Set out below are the minimum direct gap, ionisation energy and electron affinity of 12 films with (010) faces. Every value was calculated with GPAW, using PBE0@PBE. The calculations start from structures that had been relaxed with PBEsol.

```
crystal          crystal structure    film  minimum direct gap (eV)  ionisation energy (eV)  electron affinity (eV)
InI(010)                      Cmcm  12.5 Å                     2.61                    5.12                    2.69
BaCl2(010)                    Pnma   9.3 Å                     7.07                    8.05                    0.99
Ga3AsP2(010)                    Cm   5.8 Å                     1.95                    6.03                    4.39
Al2GaIn3N6(010)                 Cm  10.0 Å                     2.52                    6.41                    3.94
Ta2O5(010)                    Cmmm   6.5 Å                     5.46                    7.21                    2.76
Ba2LaSbO6(010)                C2/m   6.1 Å                     4.24                    6.15                    1.91
AlIn2SbP2(010)                Imm2  10.6 Å                     1.97                    5.32                    3.69
Mg2SnO4(010)                  Pbam   9.8 Å                     5.61                    8.37                    2.92
GeSnO4(010)                   Cmmm   9.8 Å                     3.23                    8.90                    5.74
Al3GaP4(010)                    Cm   9.6 Å                     3.31                    6.53                    3.41
LiGaS2(010)                 Pna2_1   7.9 Å                     4.79                    7.51                    2.72
AlGaIn3As5(010)                 Cm   8.4 Å                     2.25                    5.71                    3.46
```

The extremes of minimum direct gap are found in BaCl2(010) (7.07 eV) and Ga3AsP2(010) (1.95 eV). The ionisation energy and the minimum direct gap broadly rise together: where the one is higher, the other is usually larger as well.

Compare GeSnO4(010) with Ta2O5(010): the ionisation energy is higher for GeSnO4(010) (8.90 eV, against 7.21 eV), whereas the minimum direct gap is smaller (3.23 eV, against 5.46 eV). Although the ionisation energy of Ga3AsP2(010), 6.03 eV, is close to that of Ba2LaSbO6(010), 6.15 eV, their minimum direct gaps differ markedly, at 1.95 eV and 4.24 eV.